Worked example: work function, mean nearest-neighbour distance and density of states near the Fermi level of films with (111) faces

A table of 15 films with (111) faces is given below, with the work function, mean nearest-neighbour distance and density of states near the Fermi level of each. These quantities were computed with PBEsol, and GPAW 26.7.0 was used for the calculations.

```
crystal        crystal structure                    film  work function (eV)  mean nearest-neighbour distance (Å)  DOS within 0.2 eV of the Fermi level (states/eV per atom)
CoSi2(111)              fluorite                  18.4 Å               5.164                               2.2980                                                       0.48
Fe(111)                      bcc                   6.4 Å               4.146                               2.3563                                                       1.20
Co(111)                      fcc                  10.0 Å               5.228                               2.4234                                                       1.10
Rb2WCl6(111)               Fm-3m                   5.7 Å               3.973                               2.5819                                                       1.29
Nb2Mo7(111)                    –  8 Å, Nb at the surface               3.650                               2.6033                                                       0.84
W(111)                       bcc                   6.4 Å               4.163                               2.6181                                                       0.93
Rh(111)                      fcc                   8.8 Å               5.293                               2.6526                                                       1.61
Ir(111)                      fcc                   6.6 Å               5.503                               2.6572                                                       1.26
Nb(111)                      bcc                   7.6 Å               3.780                               2.6684                                                       1.08
Ta(111)                      bcc                   8.5 Å               3.860                               2.6922                                                       1.25
FeAg(111)                      –  9 Å, Fe at the surface               4.436                               2.7100                                                       1.34
Nb9Ga2Sn(111)                  –  7 Å, Ga at the surface               4.807                               2.8350                                                       1.32
Au(111)                      fcc                   9.4 Å               5.276                               2.8946                                                       0.31
Cd(111)                      fcc                  17.7 Å               4.046                               3.0701                                                       0.33
La3Mg(111)                     –  9 Å, La at the surface               3.101                               3.4734                                                       1.33
```

The density of states near the Fermi level ranges from 0.31 states/eV per atom for Au(111) to 1.61 states/eV per atom for Rh(111). From these values, no clear connection between density of states near the Fermi level and mean nearest-neighbour distance can be drawn.